Below are 11 crystals that contain strontium. Their density, maximum zone-centre phonon frequency without LO shift and minimum optical phonon frequency come from PET-OMAD-S calculations run in UPET. Mean atomic masses are given for comparison. They follow from the formula and are not an output of the calculations.

```json
[
  {"crystal": "BaSrBi6 (P4/mmm)", "density (g/cm³)": 9.698, "max. phonon at Γ, no LO shift (cm⁻¹)": 114.7, "min. optical phonon at Γ (cm⁻¹)": 37.17, "mean atomic mass (u)": 185},
  {"crystal": "SrOs4Sb12 (Im-3)", "density (g/cm³)": 9.448, "max. phonon at Γ, no LO shift (cm⁻¹)": 194.6, "min. optical phonon at Γ (cm⁻¹)": 39.89, "mean atomic mass (u)": 136},
  {"crystal": "SrI2 (fluorite)", "density (g/cm³)": 4.596, "max. phonon at Γ, no LO shift (cm⁻¹)": 85.7, "min. optical phonon at Γ (cm⁻¹)": 80.09, "mean atomic mass (u)": 114},
  {"crystal": "Sr2Mg5Pt5 (Amm2)", "density (g/cm³)": 8.841, "max. phonon at Γ, no LO shift (cm⁻¹)": 382.2, "min. optical phonon at Γ (cm⁻¹)": 33.11, "mean atomic mass (u)": 106},
  {"crystal": "SrSi2Sn2 (P-3m1)", "density (g/cm³)": 4.947, "max. phonon at Γ, no LO shift (cm⁻¹)": 262.3, "min. optical phonon at Γ (cm⁻¹)": 78.96, "mean atomic mass (u)": 76},
  {"crystal": "SrWS4 (I4_1/a)", "density (g/cm³)": 4.413, "max. phonon at Γ, no LO shift (cm⁻¹)": 471.8, "min. optical phonon at Γ (cm⁻¹)": 39.86, "mean atomic mass (u)": 67},
  {"crystal": "Ba3SrSi8 (Cmmm)", "density (g/cm³)": 4.184, "max. phonon at Γ, no LO shift (cm⁻¹)": 418.7, "min. optical phonon at Γ (cm⁻¹)": -70.73, "mean atomic mass (u)": 60},
  {"crystal": "SrAl2Ga2 (Imm2)", "density (g/cm³)": 4.457, "max. phonon at Γ, no LO shift (cm⁻¹)": 317.5, "min. optical phonon at Γ (cm⁻¹)": 25.04, "mean atomic mass (u)": 56},
  {"crystal": "SrCuO2 (P4/mmm)", "density (g/cm³)": 5.880, "max. phonon at Γ, no LO shift (cm⁻¹)": 506.6, "min. optical phonon at Γ (cm⁻¹)": 142.26, "mean atomic mass (u)": 46},
  {"crystal": "Sr2VInO6 (P4/mmm)", "density (g/cm³)": 5.695, "max. phonon at Γ, no LO shift (cm⁻¹)": 819.1, "min. optical phonon at Γ (cm⁻¹)": -392.92, "mean atomic mass (u)": 44},
  {"crystal": "SrCN2 (R-3m)", "density (g/cm³)": 3.147, "max. phonon at Γ, no LO shift (cm⁻¹)": 2011.5, "min. optical phonon at Γ (cm⁻¹)": 204.35, "mean atomic mass (u)": 32}
]
```

The maximum zone-centre phonon frequency without LO shift and the mean atomic mass tend to run against each other. A higher maximum zone-centre phonon frequency without LO shift usually comes with a lower mean atomic mass. SrWS4 and SrAl2Ga2 go the other way. Although the maximum zone-centre phonon frequency without LO shift of SrWS4 is higher (471.8 cm⁻¹ versus 317.5 cm⁻¹), its mean atomic mass of 67 u is higher than the 56 u found for SrAl2Ga2. The maximum zone-centre phonon frequency without LO shift is highest for SrCN2 (2011.5 cm⁻¹) and lowest for SrI2 (85.7 cm⁻¹).

Negative entries in the phonon table are the usual way of writing imaginary frequencies. An imaginary frequency means the structure, as given, is not stable.